### Band gaps of crystals of three elements: calculated values

The band gaps of 6 crystals of three elements are given below. These values come from calculations with mBJ in VASP. Before these calculations, all structures had been relaxed with PBE. Note on the mass column: it comes from the formula alone, not from the calculations.

| crystal | mean atomic mass (u) | band gap (eV) |
|---|---|---|
| HfSn3O8 (Pm) | 55.22 | 4.212 |
| Sc3TaO7 (Cmmm) | 38.89 | 4.151 |
| TiGeO4 (P-4m2) | 30.75 | 3.694 |
| AlGa2P3 (Imm2) | 43.23 | 2.482 |
| NaBeAs (half-Heusler) | 35.64 | 2.427 |
| ZnCdSe2 (R3m) | 83.93 | 2.010 |

We look for a trend between the mean atomic mass and the band gap. This table shows none. Some crystals here contain oxygen, namely 3 of them. Their band gap averages 4.019 eV. The rest average 2.306 eV.